**Summary of ionisation energy and band gap for sheets that contain titanium**

For 8 sheets that contain titanium, the ionisation energy and band gap were calculated in GPAW with LDA, and the table collects the results. The structures had been relaxed beforehand with PBE+D3(BJ).

```
crystal          form  ionisation energy (eV)  band gap (eV)
TiSnF8   single layer                   10.98          3.905
TiCdCl6      2 layers                    7.93          1.875
TiNiCl6      2 layers                    6.98          1.006
Ti2CO2       3 layers                    6.98          0.822
Hf3TiS8      2 layers                    6.34          0.507
TiSn2S6      2 layers                    6.52          0.338
HfTiS4       2 layers                    6.19          0.156
TiS3         2 layers                    5.57          0.148
```

A higher ionisation energy tended to go with a larger band gap. This did not hold for TiSn2S6 and Hf3TiS8. TiSn2S6 had a higher ionisation energy (6.52 eV, against 6.34 eV for Hf3TiS8), and yet its band gap was smaller: 0.338 eV against 0.507 eV.